# Crystals of space group P-3m1 and their formation energies

This table contains 15 crystals of space group P-3m1. Their formation energies were computed with rev-vdW-DF2 in Quantum ESPRESSO 7.5. The column of mean atomic mass is taken from the formulae and does not depend on the calculations. Calculations of this kind do not show whether all of these crystals can be made, and some of them exist only on paper.

| crystal | mean atomic mass (u) | formation energy (eV/atom) |
|---|---|---|
| PtMoTe4 | 134 | -0.1119 |
| HfPdTe4 | 133 | -0.5205 |
| HfWTe3S | 130 | -0.5746 |
| Pt3Te2Se4 | 128 | -0.3457 |
| Mo2SnTe6 | 120 | 0.0130 |
| ZrPdTe4 | 118 | -0.5672 |
| Ga2GeSb2Te7 | 112 | -0.1336 |
| TiPdTe4 | 111 | -0.4622 |
| Zr2Te3S | 100 | -0.9699 |
| GeSb4Se4 | 97 | -0.1966 |
| W2SeS3 | 90 | -0.8702 |
| MoSn2Se4S2 | 79 | -0.3564 |
| Ga2Ge2Se5 | 76 | -0.3556 |
| BSbAs2 | 71 | 0.2643 |
| As4SeS | 68 | -0.0483 |

The highest formation energy in the table is found for BSbAs2 (0.2643 eV/atom), the lowest for Zr2Te3S (-0.9699 eV/atom). The mean atomic mass and the formation energy vary largely independently of each other in the table. No steady trend in the formation energy is seen along the series TiPdTe4 -0.4622 eV/atom, ZrPdTe4 -0.5672 eV/atom, HfPdTe4 -0.5205 eV/atom, in which a single element moves down its group. Mo2SnTe6 and ZrPdTe4 are nearly alike in mean atomic mass (120 u and 118 u) yet differ clearly in formation energy (0.0130 eV/atom and -0.5672 eV/atom). A mean formation energy of -0.0220 eV/atom is found for the 3 crystals that contain antimony. The others average -0.4308 eV/atom.